Crystals that contain sulfur: band gaps

This table covers 12 crystals that contain sulfur. Their band gaps were calculated with PBE0 using the unnamed plane-wave code. The column of mean atomic masses is taken from the formulas and not from the calculations.

```
crystal,structure,band gap (eV),mean atomic mass (u)
WS2,R3m,2.2,82.65
Ag2S,Cmcm,2.6,82.60
CdS,wurtzite,2.8,72.23
SnS2,CdI2 type,3.1,60.94
CuInS2,chalcopyrite,2.0,60.62
ZrS2,CdI2 type,2.4,51.78
GeS2,I-42d,4.5,45.58
TiS2,CdI2 type,1.2,37.33
CaS,rock salt,4.1,36.07
SiS2,Ibam,4.6,30.74
SiS2,I-42d,5.0,30.74
KCSN,Pbcm,6.1,24.29
```

Between TiS2, at 1.2 eV, and KCSN, at 6.1 eV, lie all other band gaps of the table. The mean atomic mass and the band gap mostly move in opposite directions in this table. Compared with TiS2, CdS has a higher mean atomic mass, 72.23 u against 37.33 u. Even so, its band gap of 2.8 eV is larger than that of TiS2, 1.2 eV.